We calculated the mean nearest-neighbour distance and density of 10 crystals that contain ruthenium with LDA. The calculations were run in GPAW, and the results are collected in the table below.

| crystal | structure | mean nearest-neighbour distance (Å) | density (g/cm³) |
|---|---|---|---|
| RuGe | CsCl type | 2.5786 | 10.9 |
| NbRuP | half-Heusler | 2.4873 | 7.9 |
| Ir2Ru | Amm2 | 2.6519 | 19.9 |
| TiAlRu2 | Heusler | 2.5904 | 8.6 |
| RuWGe2 | Heusler | 2.6283 | 12.8 |
| GaRu | CsCl type | 2.5720 | 10.8 |
| RuMo | WC type | 2.6873 | 11.7 |
| PtRu | P4/mmm | 2.6808 | 17.8 |
| Pt3Ru | Cu3Au type | 2.7235 | 19.9 |
| Al2CuRu | P4/mmm | 2.5422 | 7.1 |

The mean nearest-neighbour distance ranges from 2.4873 Å for NbRuP to 2.7235 Å for Pt3Ru. The mean nearest-neighbour distance and the density tend to go together here. Where the mean nearest-neighbour distance is larger, the density is mostly higher as well. Compare RuMo with Ir2Ru: the mean nearest-neighbour distance of RuMo is larger (2.6873 Å against 2.6519 Å), while its density is lower (11.7 g/cm³ against 19.9 g/cm³). This runs against the tendency. Although the mean nearest-neighbour distance of RuMo (2.6873 Å) is close to that of PtRu (2.6808 Å), their densities are well apart, at 11.7 g/cm³ and 17.8 g/cm³.